The table below holds the volume per atom, effective hole mass and band gap of 11 crystals that contain selenium. All values were calculated with optB86b-vdW in VASP. Some of these crystals exist only on paper, and calculations of this kind cannot show whether all of them can be made.

| crystal | structure | volume per atom (Å³) | hole mass (mₑ) | band gap (eV) |
|---|---|---|---|---|
| TiPtSe2S2 | Pm | 20.253 | 0.658 | 0.34 |
| Mo2TeSe3 | P-3m1 | 21.627 | 2.025 | 0.35 |
| Hf3Se2S4 | P-3m1 | 22.958 | 0.298 | 0.53 |
| Zn2AlAgSe4 | I-42m | 23.884 | 0.273 | 1.00 |
| Ga4TeSeS2 | P3m1 | 24.534 | 0.254 | 0.31 |
| Al4TeSeS2 | P3m1 | 24.803 | 0.311 | 0.51 |
| Mg2Hg3SeS4 | R3m | 25.536 | 0.165 | 0.33 |
| BaSe3 | P4/mbm | 26.662 | 0.636 | 0.88 |
| Sn4TeSeS2 | Pm | 27.274 | 0.557 | 0.43 |
| ZnSnSe2 | R3m | 27.495 | 0.380 | 0.56 |
| SrSe | rock salt | 30.366 | 0.420 | 2.15 |

No clear relation between band gap and effective hole mass emerges from the table. No crystal in the table exceeds the effective hole mass of Mo2TeSe3 (2.025 mₑ), and none falls below that of Mg2Hg3SeS4 (0.165 mₑ).